The table below lists the shear modulus and bulk modulus of 16 crystals of space group P3m1 that contain carbon, calculated with PBE in GPAW.

```
crystal,shear modulus (GPa),bulk modulus (GPa)
Ge4SnC,33.4,62.5
Li3LaSeC,38.3,51.4
Ga2CS,50.8,80.9
VAlC2,57.5,164.7
Al2CS,58.0,86.6
HfMoC,58.6,211.5
NbVC,67.9,215.9
TiSiC2,79.8,175.5
ZrWC,81.8,216.4
SiPbC2,93.7,135.5
TiSi3C4,96.9,195.5
TiWC,123.9,243.4
Si3PbC4,128.5,169.4
Si3SnC4,143.1,182.9
Si3GeC4,172.8,204.0
SiC2,195.6,239.4
```

At 195.6 GPa, SiC2 has the highest shear modulus in the table, and Ge4SnC, at 33.4 GPa, has the lowest. Crystals with a higher shear modulus generally have a higher bulk modulus as well. Against this tendency, the bulk modulus of Si3PbC4 is lower than that of NbVC, 169.4 GPa as opposed to 215.9 GPa, even though Si3PbC4 has the higher shear modulus of the two (128.5 GPa as opposed to 67.9 GPa). Al2CS and HfMoC have nearly the same shear modulus (58.0 GPa and 58.6 GPa), but their bulk modulus differs clearly: 86.6 GPa against 211.5 GPa. For the series Si3GeC4 172.8 GPa, Si3SnC4 143.1 GPa, Si3PbC4 128.5 GPa, whose members differ only in one element taken from successive periods of the same group, the shear modulus decreases at every step. The 7 crystals that contain silicon have a mean shear modulus of 130.1 GPa, compared with 63.4 GPa for the rest.